# Crystals of the Cu3Au type: calculated minimum optical phonon frequency and lattice parameter a

Using the unnamed code with r2SCAN, we computed the minimum optical phonon frequency and lattice parameter a of 15 crystals of the Cu3Au type, and the table reports the results.

| crystal | min. optical phonon at Γ (cm⁻¹) | a (Å) |
|---|---|---|
| SrSn3 | -65.61 | 4.84 |
| LaZn3 | -52.29 | 4.44 |
| CaSn3 | -35.47 | 4.74 |
| LaSn3 | 40.15 | 4.80 |
| YSn3 | 62.64 | 4.70 |
| LiGa3 | 93.88 | 4.00 |
| NbW3 | 100.95 | 4.06 |
| LiAg3 | 104.49 | 4.04 |
| LuPt3 | 117.23 | 4.05 |
| PtRu3 | 127.96 | 3.82 |
| HfIr3 | 132.02 | 3.94 |
| Nb3Ag | 138.37 | 4.14 |
| TiPd3 | 138.75 | 3.89 |
| GaNi3 | 183.52 | 3.54 |
| Ni3Si | 211.86 | 3.46 |

Of all entries, Ni3Si shows the highest minimum optical phonon frequency and SrSn3 the lowest, at 211.86 cm⁻¹ and -65.61 cm⁻¹ respectively. As a rule, though not without exceptions, the crystals with the larger lattice parameters a show the lower minimum optical phonon frequencies.

Compared with LiGa3, Nb3Ag has a larger lattice parameter a (4.14 Å versus 4.00 Å) but a minimum optical phonon frequency that is higher (138.37 cm⁻¹ versus 93.88 cm⁻¹), contrary to the general tendency. A mean minimum optical phonon frequency of 0.43 cm⁻¹ is found for the 4 crystals that contain tin, compared with 117.89 cm⁻¹ for the rest.

In the phonon table, a negative frequency denotes an imaginary mode, which indicates that the structure is not stable in this form.